Using MACE 0.3.16 at the MACE-MPA-0 level, we have calculated the maximum zone-centre phonon frequency without LO shift, elastic constant C11 and elastic constant C33 of 15 crystals of space group P-62m. The results are collected in the table below. Unlike the other columns, the mean atomic mass is determined by the formula and not by calculation.

\begin{tabular}{lrrrr}
\hline
crystal & max. phonon at Γ, no LO shift (cm⁻¹) & C11 (GPa) & mean atomic mass (u) & C33 (GPa) \\
\hline
Pd6SiGe2 & 337 & 231.64 & 90.21 & 172.55 \\
Zr3Al3NiCu2 & 308 & 178.70 & 60.04 & 173.08 \\
NbGaP & 316 & 224.63 & 64.53 & 187.62 \\
Ga2Ni6B & 539 & 257.99 & 55.82 & 202.51 \\
InAg5 & 139 & 100.81 & 109.03 & 114.04 \\
Zr3Al3Cu2Rh & 294 & 172.06 & 64.96 & 158.15 \\
Li6NiPb2 & 327 & 52.58 & 57.19 & 50.34 \\
TiVGe & 328 & 232.31 & 57.15 & 226.35 \\
BaLiP & 257 & 43.29 & 58.41 & 77.89 \\
Ni6SiGe2 & 366 & 286.57 & 58.39 & 183.57 \\
HfFeB & 464 & 352.40 & 81.72 & 313.71 \\
Al2Ir & 399 & 334.27 & 82.06 & 274.48 \\
TaMo2N3 & 586 & 607.81 & 69.15 & 843.11 \\
Hf3Sb2S3 & 298 & 141.89 & 109.40 & 101.11 \\
Ti6SiGe2 & 434 & 265.21 & 51.17 & 184.61 \\
\hline
\end{tabular}

Values of the maximum zone-centre phonon frequency without LO shift range from 139 cm⁻¹ for InAg5 to 586 cm⁻¹ for TaMo2N3. On the whole, the data show a positive tendency, with a higher elastic constant C11 mostly found alongside a higher maximum zone-centre phonon frequency without LO shift. Comparing Ga2Ni6B with Al2Ir illustrates a departure from the trend. With a maximum zone-centre phonon frequency without LO shift of 539 cm⁻¹ against 399 cm⁻¹, Ga2Ni6B might be expected to follow the pattern, yet its elastic constant C11 of 257.99 GPa is lower than the 334.27 GPa found for Al2Ir.